Calculations with PBEsol in VASP supplied the mean nearest-neighbour distance and formation energy shown here for 16 crystals of three elements. The mean atomic mass needs no calculation beyond the formula itself.

```
crystal	structure	mean atomic mass (u)	mean nearest-neighbour distance (Å)	formation energy (eV/atom)
La2Hg3Pt3	Amm2	183	2.8830	-0.650
NiAg2Rh	P4/mmm	94	2.6687	0.316
Zn4CdO5	R3m	45	1.9821	-1.361
Mg6Se5S	Cm	48	2.5287	-1.251
TaAl2Co	I-4m2	73	2.6952	-0.191
NaBH4	Cmcm	6	1.3980	-0.311
Cd3Te2S	I4/mmm	104	2.7784	-0.305
LiSbTe2	C2	96	2.9543	-0.421
FeRuTe4	P2/m	111	2.5438	-0.297
KICl2	R-3m	59	2.7551	-1.152
SrHg2As2	P-3m1	128	2.7895	-0.445
ZrHf3S8	Pmm2	74	2.5136	-1.376
Sc2AuSn	F-43m	101	2.9829	-0.263
Zn3Se2S	Cmc2_1	64	2.3622	-0.708
Cd3Se2S	I4/mmm	88	2.7370	-0.481
Li2P2C	I4/mmm	18	2.0169	0.044
```

Values of mean nearest-neighbour distance range from 1.3980 Å for NaBH4 up to 2.9829 Å for Sc2AuSn. Across the table, mean nearest-neighbour distance mostly increases along with mean atomic mass, so a higher mean atomic mass tends to mean a larger mean nearest-neighbour distance. For FeRuTe4 (mean atomic mass 111 u, mean nearest-neighbour distance 2.5438 Å) and KICl2 (mean atomic mass 59 u, mean nearest-neighbour distance 2.7551 Å), the tendency fails: the higher mean atomic mass belongs to FeRuTe4, yet its mean nearest-neighbour distance is smaller.